Using the unnamed code with HSE06, the distance to the site's neighbours and maximum gap near the Fermi level were calculated for 11 point defects in crystals that contain tantalum, and the results are collected in the table below.

| crystal | crystal structure | defect | mean distance to neighbours (Å) | max. gap near the Fermi level (eV) |
|---|---|---|---|---|
| Sr2TaAlO6 | Fm-3m | 16.7% S | 2.546 | 5.20 |
| Li7TaO6 | R3 | Se-doped, cell of 56 atoms | 2.382 | 4.73 |
| CaTa4O11 | P6_322 | S-doped, cell of 32 atoms | 2.446 | 3.66 |
| Ta2O5 | Pmmn | 6.25% V | 1.917 | 3.27 |
| Ta2VO6 | P4_2/mnm | F-doped, cell of 36 atoms | 2.195 | 0.92 |
| MgTa2O6 | P4_2/mnm | Se-doped, cell of 36 atoms | 2.461 | 3.49 |
| Ba5Ta4O15 | P-3m1 | Br-doped, cell of 24 atoms | 2.573 | 3.97 |
| Ta3N5 | Cmcm | V-doped, cell of 48 atoms | 2.056 | 2.15 |
| TaGaO4 | P2/c | 6.25% S | 2.307 | 3.52 |
| TaNO | P2_1/c | P-doped, cell of 48 atoms | 2.365 | 2.21 |
| Ba3SrTa2O9 | P6_3/m | S-doped, cell of 30 atoms | 2.664 | 4.29 |

There is a general tendency for the distance to the site's neighbours and the maximum gap near the Fermi level to rise together, so a larger distance to the site's neighbours usually comes with a larger maximum gap near the Fermi level. F-doped Ta2VO6 departs from this tendency: its distance to the site's neighbours is larger than that of Ta2O5 with 6.25% V (2.195 Å against 1.917 Å), yet its maximum gap near the Fermi level is smaller (0.92 eV against 3.27 eV). Se-doped Li7TaO6 and P-doped TaNO have nearly the same distance to the site's neighbours (2.382 Å and 2.365 Å), but their maximum gap near the Fermi level is clearly different, 4.73 eV for Se-doped Li7TaO6 and 2.21 eV for P-doped TaNO. Of the crystals in the table, Sr2TaAlO6 with 16.7% S has the largest maximum gap near the Fermi level, at 5.20 eV, and F-doped Ta2VO6 has the smallest maximum gap near the Fermi level, at 0.92 eV.